**Distance to the site's neighbours and maximum atomic spin moment for a set of point defects in crystals that contain oxygen**

What follows is a table of 9 point defects in crystals that contain oxygen with their distance to the site's neighbours and maximum atomic spin moment, each value calculated with PBEsol in VASP 6.6.1.

```
crystal     crystal structure                      defect  mean distance to neighbours (Å)  max. spin moment of an atom (μB)
SrAs2O6                 P-31m  Si-doped, cell of 27 atoms                             1.79                             0.106
NaLiGeTeO6                 R3   V-doped, cell of 40 atoms                             1.93                             0.841
ScGaO3                   C2/m                     16.7% N                             2.04                             0.541
LuYTa2O8                   C2                     6.25% F                             2.11                             0.403
HfSiO4                  F-43m  Bi-doped, cell of 24 atoms                             2.12                             0.189
MgAl2O4                   R3m  Hg-doped, cell of 28 atoms                             2.15                             0.219
GaNO4                     I-4  Sn-doped, cell of 24 atoms                             2.17                             0.299
Li2Si2O5                 Ccc2                    12.5% Cd                             2.37                             0.252
Li3PO4                  P-43n  Pb-doped, cell of 32 atoms                             2.52                             0.348
```

Between the maximum atomic spin moment and the distance to the site's neighbours I can see no clear relation in this table. No crystal in the table has a maximum atomic spin moment above that of V-doped NaLiGeTeO6, which is 0.841 μB, or below that of Si-doped SrAs2O6, which is 0.106 μB.